Data for films with (100) faces that contain antimony: surface energy, density of states near the Fermi level and mean nearest-neighbour distance

The following table contains calculated values of the surface energy, density of states near the Fermi level and mean nearest-neighbour distance for 7 films with (100) faces that contain antimony. The calculations were carried out in VASP with r2SCAN.

| crystal | crystal structure | film | surface energy (J/m²) | DOS within 0.2 eV of the Fermi level (states/eV per atom) | mean nearest-neighbour distance (Å) |
|---|---|---|---|---|---|
| KNi2Sb2P2(100) | Immm | 15.7 Å | 0.8 | 0.459 | 2.4391 |
| Mg2Cu2SnSb(100) | Pmn2_1 | 6.5 Å | 1.0 | 0.477 | 2.6067 |
| SrCu2Sb2(100) | P4/nmm | 9.0 Å | 0.7 | 0.418 | 2.7282 |
| LaPd2Sb2(100) | P4/nmm | 7.0 Å | 0.8 | 0.484 | 2.7570 |
| GaSb(100) | I-4m2 | 8.2 Å | 0.5 | 0.387 | 2.7980 |
| ThSb2(100) | P4/nmm | 4.4 Å | 0.8 | 0.428 | 3.0203 |
| La2Sb(100) | I4/mmm | 4.6 Å | 0.9 | 1.765 | 3.2283 |

- For most entries, a higher surface energy is accompanied by a higher density of states near the Fermi level.
- Mg2Cu2SnSb(100) and LaPd2Sb2(100) run against this tendency. Although Mg2Cu2SnSb(100) has the higher surface energy (1.0 J/m², compared with 0.8 J/m² for LaPd2Sb2(100)), its density of states near the Fermi level of 0.477 states/eV per atom is lower than the 0.484 states/eV per atom of LaPd2Sb2(100).
- The lowest density of states near the Fermi level is obtained for GaSb(100), with 0.387 states/eV per atom, and the highest for La2Sb(100), with 1.765 states/eV per atom.